## Lattice thermal conductivity at 300 K, volume per atom and maximum zone-centre phonon frequency without LO shift for a set of crystals of space group I-42d

The following table gives the calculated lattice thermal conductivity at 300 K, volume per atom and maximum zone-centre phonon frequency without LO shift for each of 7 crystals of space group I-42d. All values were obtained with PBEsol in the unnamed plane-wave code.

| crystal | lattice thermal conductivity at 300 K (W/(m K)) | volume per atom (Å³) | max. phonon at Γ, no LO shift (cm⁻¹) |
|---|---|---|---|
| CuInS2 | 11.52 | 20.752 | 319.46 |
| CdSiP2 | 12.51 | 20.907 | 475.54 |
| AgGaS2 | 1.71 | 20.956 | 351.48 |
| GaAlAs2 | 33.25 | 22.763 | 357.51 |
| Mg2TeSe | 7.19 | 29.535 | 299.74 |
| Hg2TeSe | 1.09 | 31.551 | 165.93 |
| In2BiAs | 3.89 | 32.664 | 205.81 |

On the whole, crystals with a higher maximum zone-centre phonon frequency without LO shift also have a higher lattice thermal conductivity at 300 K. Consider, as a counterexample, AgGaS2 and Mg2TeSe. The maximum zone-centre phonon frequency without LO shift is 351.48 cm⁻¹ for AgGaS2 and 299.74 cm⁻¹ for Mg2TeSe, whereas the lattice thermal conductivity at 300 K is 1.71 W/(m K) and 7.19 W/(m K), so the lattice thermal conductivity at 300 K of AgGaS2 is lower despite its higher maximum zone-centre phonon frequency without LO shift. Among these crystals, GaAlAs2 has the highest lattice thermal conductivity at 300 K and Hg2TeSe the lowest. A comparison of AgGaS2 and GaAlAs2 is instructive. Their maximum zone-centre phonon frequencies without LO shift nearly coincide, at 351.48 cm⁻¹ and 357.51 cm⁻¹, while their lattice thermal conductivities at 300 K are 1.71 W/(m K) and 33.25 W/(m K).